**Calculated substitution energy, change in volume per atom and density of states near the Fermi level across tungsten-doped crystals**

Using r2SCAN in VASP 6.6.1, we calculated the substitution energy, change in volume per atom and density of states near the Fermi level of 12 tungsten-doped crystals, and the results are listed below.

```
crystal   crystal structure                     defect  substitution energy (eV)  change in volume (%)  DOS within 0.4 eV of the Fermi level (states/eV per atom)
Ta2NbIr             Heusler  W-doped, cell of 32 atoms                     0.420                 −0.11                                                      0.474
HfZn2           cubic Laves  W-doped, cell of 24 atoms                     0.862                 −2.01                                                      0.801
ZrAl3                I4/mmm  W-doped, cell of 32 atoms                     2.162                 −2.01                                                      0.283
Ti3Cu            Cu3Au type  W-doped, cell of 32 atoms                     0.106                 −0.40                                                      1.327
Ta3Au                 Pm-3n  W-doped, cell of 32 atoms                     0.539                 −0.38                                                      1.055
NbCrN                P4/nmm  W-doped, cell of 24 atoms                     1.984                 −0.60                                                      0.384
ZrC               rock salt  W-doped, cell of 32 atoms                     1.935                 −1.75                                                      0.178
TiB2                 P6/mmm  W-doped, cell of 24 atoms                     2.402                 −0.13                                                      0.200
Zr2TaC2N             I4/mmm  W-doped, cell of 30 atoms                     2.557                 −1.59                                                      0.282
Ta4NbC5                C2/m  W-doped, cell of 30 atoms                     1.882                 −0.44                                                      0.315
NaSn5               P-42_1m  W-doped, cell of 24 atoms                     4.778                 −1.37                                                      0.360
Ti5Si3             P6_3/mcm  W-doped, cell of 32 atoms                     0.593                 −0.35                                                      0.648
```

The table spans substitution energy values from 0.106 eV for W-doped Ti3Cu up to 4.778 eV for W-doped NaSn5. There is a general tendency for the density of states near the Fermi level to be lower in crystals whose substitution energy is higher. Exceptions exist. For W-doped NaSn5, the substitution energy is 4.778 eV and the density of states near the Fermi level 0.360 states/eV per atom, for W-doped ZrC they are 1.935 eV and 0.178 states/eV per atom, so the substitution energy of W-doped NaSn5 is higher while its density of states near the Fermi level is higher. The defects here carry no charge. Energies are given for atoms exchanged with the pure elements.